Below are 10 crystals that contain tungsten. Their electron mean free path at 300 K and c-axis Drude plasma energy come from calculations with PBEsol, run in the unnamed plane-wave code.

| crystal | electron mean free path at 300 K (nm) | c-axis Drude plasma energy (eV) |
|---|---|---|
| TaWN2 (P-6m2) | 3.41 | 5.999 |
| V2W (I4/mmm) | 4.41 | 6.668 |
| NbWSi3Ge (P4mm) | 13.59 | 2.096 |
| Ta2CuW (P4/mmm) | 4.06 | 5.464 |
| NbWMo (I4mm) | 24.28 | 6.754 |
| TaNbW2 (P4/mmm) | 15.58 | 8.254 |
| WMoSi4 (P4/mmm) | 38.10 | 2.862 |
| TaW2Mo (P4/mmm) | 26.77 | 7.083 |
| TaNb2WC2 (P3m1) | 8.22 | 4.519 |
| RhW (P4/mmm) | 13.18 | 6.787 |

WMoSi4 has the longest electron mean free path at 300 K in the table, 38.10 nm. At the other end, TaWN2 has the shortest electron mean free path at 300 K, 3.41 nm. Knowing the c-axis Drude plasma energy of a crystal here tells us little about its electron mean free path at 300 K. The two are not clearly related. V2W has a c-axis Drude plasma energy of 6.668 eV and NbWMo one of 6.754 eV, so the two are nearly equal in this respect. Their electron mean free path at 300 K tells a different story: 4.41 nm for V2W, 24.28 nm for NbWMo.